Here are the lattice parameter a and transverse speed of sound I got for 6 crystals of space group P3_121. All values were calculated in UPET with PET-OMat-S.

| crystal | a (Å) | transverse speed of sound (km/s) |
|---|---|---|
| Se | 4.54 | 1.2 |
| Te | 4.57 | 1.4 |
| CdTe | 4.63 | 1.6 |
| SiO2 | 5.01 | 4.1 |
| CoPO4 | 5.07 | 2.3 |
| GeO2 | 5.09 | 2.6 |

Of all the crystals in the table, SiO2 came out with the highest transverse speed of sound, 4.1 km/s, while Se came out with the lowest transverse speed of sound, 1.2 km/s. Crystals with a higher transverse speed of sound mostly had a larger lattice parameter a as well. One exception was SiO2: its transverse speed of sound was higher than that of CoPO4 (4.1 km/s against 2.3 km/s), yet its lattice parameter a was smaller (5.01 Å against 5.07 Å).